We calculate the volume per atom and density of 15 crystals that contain vanadium with HSE12s, running the unnamed code, and collect the results in this table. The calculations do not produce the mean atomic mass. We compute it from the formula.

| crystal | volume per atom (Å³) | density (g/cm³) | mean atomic mass (u) |
|---|---|---|---|
| VGeS4 (I4_1md) | 18.493 | 3.768 | 42.0 |
| VS2 (rutile) | 16.747 | 3.803 | 38.4 |
| TaVGe (I4/mmm) | 15.940 | 10.575 | 101.5 |
| V2Zn5Al (C222) | 15.413 | 6.138 | 57.0 |
| VRuGe (P-6m2) | 13.582 | 9.155 | 74.9 |
| V2Ir3Ru3 (R-3m) | 13.267 | 15.360 | 122.7 |
| V3WSi2 (Fmm2) | 13.229 | 8.218 | 65.5 |
| VNi4Mo (Pmmm) | 11.336 | 9.318 | 63.6 |
| VNi4Mo (Pmmn) | 11.319 | 9.332 | 63.6 |
| VNi2 (Immm) | 10.890 | 8.555 | 56.1 |
| VO2 (P4_2/mnm) | 9.603 | 4.781 | 27.6 |
| VO2 (rutile) | 9.601 | 4.781 | 27.6 |
| VMo3N4 (P-3m1) | 9.366 | 8.749 | 49.4 |
| TaVB4 (Pmma) | 8.361 | 9.107 | 45.9 |
| VWB4 (Pmma) | 8.119 | 9.477 | 46.3 |

- The table's highest density belongs to V2Ir3Ru3 (15.360 g/cm³), its lowest to VGeS4 (3.768 g/cm³).
- A higher mean atomic mass generally goes with a higher density in this table.
- V3WSi2 breaks the pattern relative to VWB4. Its mean atomic mass is higher (65.5 u against 46.3 u), while its density is lower (8.218 g/cm³ against 9.477 g/cm³).
- Density equals mean atomic mass over volume per atom. The mean atomic mass is higher for V3WSi2, but its volume per atom of 13.229 Å³ exceeds the 8.119 Å³ of VWB4, so V3WSi2 has the lower density.
- A further exception involves V2Zn5Al and TaVB4. V2Zn5Al has the higher mean atomic mass (57.0 u against 45.9 u), but its density is lower (6.138 g/cm³ against 9.107 g/cm³).
- More room per atom explains why V2Zn5Al falls below TaVB4 in density even with heavier atoms: the volume per atom is 15.413 Å³ for V2Zn5Al and 8.361 Å³ for TaVB4.